## A survey of volume per atom and effective hole mass in crystals of space group Immm

For 10 crystals of space group Immm, the volume per atom and effective hole mass were calculated with PBEsol, using VASP. The results are collected in the table that follows.

| crystal | volume per atom (Å³) | hole mass (mₑ) |
|---|---|---|
| Mg2SnS3 | 19.817 | 0.225 |
| ZrHf3O8 | 12.435 | 1.943 |
| ZrHf2SnO8 | 12.432 | 1.843 |
| Hf3SnO8 | 12.333 | 1.830 |
| Ce2HfO6 | 12.227 | 1.499 |
| Zr2HfTiO8 | 12.036 | 1.994 |
| Hf2TiSnO8 | 11.832 | 1.845 |
| Ga4InN5 | 10.092 | 0.603 |
| Sc4Al3N7 | 10.008 | 0.410 |
| ZrSi3O8 | 9.129 | 1.570 |

No consistent connection between volume per atom and effective hole mass can be read from these values. For the 4 members of the table that contain tin, the mean volume per atom comes to 14.104 Å³. The other crystals reach a mean of 10.988 Å³.